For 17 films with (11-20) faces we calculated the density of states near the Fermi level and work function with r2SCAN+SOC, using the unnamed code, and the results are collected in the table below. We took structures that had already been relaxed with r2SCAN.

| crystal | crystal structure | film | DOS within 0.2 eV of the Fermi level (states/eV per atom) | work function (eV) |
|---|---|---|---|---|
| ScInCu(11-20) | P6_3/mmc | 9.0 Å | 0.78 | 4.3 |
| TaNbC2(11-20) | R-3m | 7.9 Å | 0.41 | 3.8 |
| AgSnBi(11-20) | R-3m | 9.0 Å | 0.44 | 4.4 |
| TiSe(11-20) | NiAs type | 5.0 Å | 0.94 | 3.9 |
| NbN(11-20) | WC type | 5.9 Å | 0.61 | 4.1 |
| LaAlSi2(11-20) | P-3m1 | 4.2 Å | 0.46 | 3.8 |
| TaSi2(11-20) | P6_222 | 8.7 Å | 0.29 | 4.2 |
| Sb3Te2(11-20) | R-3m | 10.5 Å | 0.42 | 4.8 |
| Ta2N(11-20) | P-31m | 10.5 Å | 0.55 | 3.9 |
| NbSi2(11-20) | P6_422 | 4.0 Å | 0.55 | 4.3 |
| NbWCN(11-20) | P3m1 | 7.3 Å | 0.51 | 4.4 |
| V3Al2WC2(11-20) | P3m1 | 7.3 Å | 0.54 | 3.9 |
| ScTe(11-20) | NiAs type | 18.2 Å | 0.72 | 3.4 |
| NbGe2(11-20) | P6_222 | 3.3 Å | 0.35 | 4.4 |
| MoB2(11-20) | P6/mmm | 6.0 Å | 0.51 | 5.3 |
| YZrN2(11-20) | R-3m | 13.2 Å | 0.34 | 2.3 |
| RuMo(11-20) | WC type | 6.8 Å | 1.12 | 4.1 |

The density of states near the Fermi level is highest for RuMo(11-20) (1.12 states/eV per atom) and lowest for TaSi2(11-20) (0.29 states/eV per atom). Within this table, the work function and the density of states near the Fermi level show no clear relation to each other.